## Poisson's ratio, Debye temperature and longitudinal speed of sound for crystals of four elements

Listed here are 12 crystals of four elements with their Poisson's ratio, Debye temperature and longitudinal speed of sound. All values were calculated with RPBE in SIESTA.

```
crystal	Poisson's ratio	elastic Debye temperature (K)	longitudinal speed of sound (km/s)
Mg2Zn3Cd2Se7 (R3m)	0.331	226.9	4.08
CsRbPtCl6 (F-43m)	0.293	134.6	2.38
Cs2NaLaCl6 (Fm-3m)	0.294	172.2	3.18
MgZnCd2O4 (Pm)	0.379	312.5	5.18
BeCdSeS (P3m1)	0.322	271.6	4.46
Y2ScInN4 (P2/m)	0.239	558.2	6.94
TaNbAg2O6 (R3)	0.376	297.4	4.66
ZnCd2Te2S (P3m1)	0.342	169.0	3.29
TiCdSO2 (P4/mmm)	0.269	465.5	6.21
Na2TaNbO6 (P4/mmm)	0.256	626.9	7.74
Cs2LaAgCl6 (Fm-3m)	0.367	137.1	2.93
Cs2TaNbO6 (P4/mmm)	0.210	520.6	6.37
```

There is a tendency for the Debye temperature to be higher where the longitudinal speed of sound is higher. For ZnCd2Te2S and Cs2NaLaCl6, the tendency is reversed. Although ZnCd2Te2S has the higher longitudinal speed of sound (3.29 km/s against 3.18 km/s), its Debye temperature of 169.0 K is lower than that of Cs2NaLaCl6, 172.2 K.